**Computed change in volume per atom and distance to the site's neighbours for point defects in crystals that contain gallium**

Each row of the table is one of 19 point defects in crystals that contain gallium, and the columns give the change in volume per atom and distance to the site's neighbours. These values were obtained by calculation with CHGNet 0.3.0+D3(BJ) in the chgnet package.

| crystal | crystal structure | defect | change in volume (%) | mean distance to neighbours (Å) |
|---|---|---|---|---|
| GaN | wurtzite | 25% Au | 6.59 | 2.1836 |
| AlGaB4N6 | Pm | Zn-doped, cell of 24 atoms | 6.09 | 1.8937 |
| ZnGa2S4 | I-4 | Pb-doped, cell of 35 atoms | 2.08 | 2.6773 |
| GaInN2 | P-4m2 | Sn-doped, cell of 32 atoms | 2.00 | 2.0891 |
| GaInSeS | P3m1 | 25% As | 1.39 | 2.6868 |
| Al2GaInSb2As2 | Pm | Pb-doped, +1.2% biaxial strain in the (001) plane, cell of 32 atoms | 0.93 | 2.8838 |
| GaIn3Se4 | P3m1 | Sb-doped, cell of 32 atoms | 0.60 | 2.7897 |
| Sc2AlGaO6 | R3 | Zr-doped, cell of 40 atoms | 0.50 | 2.1244 |
| Ga2TeS | P-6m2 | 6.25% Zn, +1.5% biaxial strain in the (0001) plane | 0.05 | 2.5759 |
| ZnAlGaO4 | Imma | Li-doped, cell of 28 atoms | -0.08 | 1.9743 |
| Ga4Te3S | P3m1 | Ge-doped, −2% biaxial strain in the (0001) plane, cell of 32 atoms | -0.14 | 2.6509 |
| Ga4SeS3 | P3m1 | Si-doped, cell of 32 atoms | -0.23 | 2.2496 |
| GaInAs2 | R3m | Si-doped, cell of 28 atoms | -0.39 | 2.4752 |
| Al3GaSb4 | R3m | 8.33% Zn | -0.52 | 2.6138 |
| Ga2SbAs | P-4m2 | P-doped, cell of 32 atoms | -0.76 | 2.3641 |
| GaBPN | P-6m2 | C-doped, cell of 36 atoms | -1.33 | 1.8920 |
| Ga3InSe3S | P3m1 | Si-doped, cell of 32 atoms | -1.34 | 2.3600 |
| GaAlP2 | Cm | 12.5% Ni, +0.8% biaxial strain in the (001) plane | -1.44 | 2.1980 |
| Ga3InTe4 | P3m1 | 25% As | -6.30 | 2.4998 |

It is worth checking whether distance to the site's neighbours and change in volume per atom are related. In this table they show no clear connection. For Si-doped GaInAs2, the distance to the site's neighbours is 2.4752 Å and the change in volume per atom is -0.39 %. For Ga3InTe4 with 25% As, the distance to the site's neighbours is 2.4998 Å, close to that of Si-doped GaInAs2, but the change in volume per atom is -6.30 %. A mean distance to the site's neighbours of 2.0146 Å for the 4 crystals that contain nitrogen stands against 2.4749 Å for all the others.